### Computed lattice parameter a and Young's modulus of crystals with the fluorite structure

The table below lists the lattice parameter a and Young's modulus of 6 crystals with the fluorite structure, calculated with LDA in CP2K. I added the mean atomic mass for comparison. It comes from the formula, not from the calculations.

| crystal | a (Å) | mean atomic mass (u) | Young's modulus (GPa) |
|---|---|---|---|
| GePb2 | 6.9795 | 162.3 | 13.05 |
| ZrO2 | 5.0247 | 41.1 | 314.37 |
| CoGe2 | 5.5390 | 68.1 | 113.43 |
| CoSi2 | 5.2736 | 38.4 | 201.25 |
| NiSi2 | 5.3364 | 38.3 | 150.85 |
| NiGe2 | 5.6060 | 68.0 | 96.96 |

The Young's modulus ranges from 13.05 GPa for GePb2 to 314.37 GPa for ZrO2. The Young's modulus and the lattice parameter a put these crystals in opposite orders, all the way through. Taking the 3 crystals that contain germanium on their own, their Young's modulus averages 74.48 GPa, against 222.16 GPa for the rest.